## Crystals of two elements: bulk modulus, shear modulus and density

This page collects calculated bulk modulus, shear modulus and density for 11 crystals of two elements. The calculations used MACE-MPA-0 as implemented in MACE. The mean atomic mass is not a calculated result. It follows from the formula.

```
crystal   structure  bulk modulus (GPa)  shear modulus (GPa)  mean atomic mass (u)  density (g/cm³)
AgBi2          Cmcm                  46                    9                 175.3             9.87
NiW3     Cu3Au type                 286                   74                 152.6            17.34
GeSn9           R3m                  37                   11                 114.1             5.49
LaAs       P6_3/mmc                  57                   17                 106.9             5.01
NbRu         P4/mmm                 203                   58                  97.0            10.06
NbMo      CsCl type                 254                   71                  94.4             9.28
NiRu2         P-3m1                 246                  133                  86.9            10.98
Mg3Sn      P6_3/mmc                  42                   13                  47.9             3.49
Mn3B           Cmcm                 225                  131                  43.9             7.66
Al3Fe    Cu3Au type                 128                   53                  34.2             4.06
Li3Cd         Fm-3m                  19                   12                  33.3             2.96
```

The shear modulus mostly follows the bulk modulus. A crystal whose bulk modulus is higher usually also has a higher shear modulus. The tendency does not hold for AgBi2 and Li3Cd. With a bulk modulus of 46 GPa against 19 GPa, AgBi2 still has a shear modulus of 9 GPa, which is lower than the 12 GPa of Li3Cd.

The same happens for NiW3 compared with NiRu2. With 286 GPa against 246 GPa, NiW3 has the higher bulk modulus of the two, while its shear modulus (74 GPa) is lower than that of NiRu2 (133 GPa). NiW3 has the highest bulk modulus, at 286 GPa. Li3Cd has the lowest, at 19 GPa.